The table lists the formation energy, maximum atomic spin moment and density of states near the Fermi level of 14 crystals that contain palladium, calculated with PBEsol in Quantum ESPRESSO 7.5.

| crystal | structure | formation energy (eV/atom) | max. spin moment of an atom (μB) | DOS within 0.2 eV of the Fermi level (states/eV per atom) |
|---|---|---|---|---|
| NiPd3 | C2/c | 0.04 | 0.99 | 1.59 |
| Fe3Ni2Pd | C2/m | 0.02 | 2.76 | 0.82 |
| Fe2Pd | C2/c | 0.06 | 2.78 | 0.89 |
| Fe2Pd | Immm | 0.05 | 2.80 | 0.86 |
| Fe3Co2Pd | P4/mmm | -0.02 | 2.84 | 0.65 |
| FeCoPd | P-3m1 | 0.08 | 2.86 | 0.90 |
| Fe2CoNi4Pd | Pmmm | -0.06 | 2.86 | 0.62 |
| FeNiPdPt | R3m | -0.03 | 2.87 | 0.97 |
| FeNiPd | Imm2 | -0.05 | 2.91 | 0.72 |
| MnFe3CoPd3 | P-4m2 | 0.09 | 3.23 | 1.01 |
| FePd6Pt | P4/mmm | -0.07 | 3.33 | 1.14 |
| FePd3 | Cu3Au type | -0.10 | 3.33 | 0.85 |
| MnPdGe | P-62m | -0.31 | 3.35 | 0.36 |
| MnInNiPd | F-43m | -0.19 | 3.69 | 0.57 |

The maximum atomic spin moment of MnInNiPd, 3.69 μB, is the largest in the table, and that of NiPd3, 0.99 μB, is the smallest. On the whole, the formation energy falls as the maximum atomic spin moment rises, though not in every case. The tendency does not hold for MnFe3CoPd3 and Fe3Ni2Pd: the maximum atomic spin moment of MnFe3CoPd3 is larger (3.23 μB against 2.76 μB), but its formation energy, 0.09 eV/atom, is higher than that of Fe3Ni2Pd, 0.02 eV/atom. The maximum atomic spin moment hardly separates FePd3 from MnPdGe, at 3.33 μB and 3.35 μB, while the formation energy does, at -0.10 eV/atom and -0.31 eV/atom.